Below are the electron affinity and layer spacing for 7 sheets that contain sulfur, calculated with LDA as implemented in Quantum ESPRESSO.

```
crystal                          form  electron affinity (eV)  layer spacing (Å)
WS2      turned 180°, S over a hollow                    4.09               6.17
MoS2                         3 layers                    4.56               6.03
PtS2                         4 layers                    5.09               4.55
SiS2                         2 layers                    5.29               5.72
ZrSeS           turned 180°, S over S                    5.48               5.91
HfS2            turned 180°, S over S                    5.52               6.26
ZrS2                         5 layers                    5.68               5.65
```

The electron affinity is largest for ZrS2, at 5.68 eV, and smallest for WS2, at 4.09 eV. In this table the layer spacing and the electron affinity show no clear relation to each other.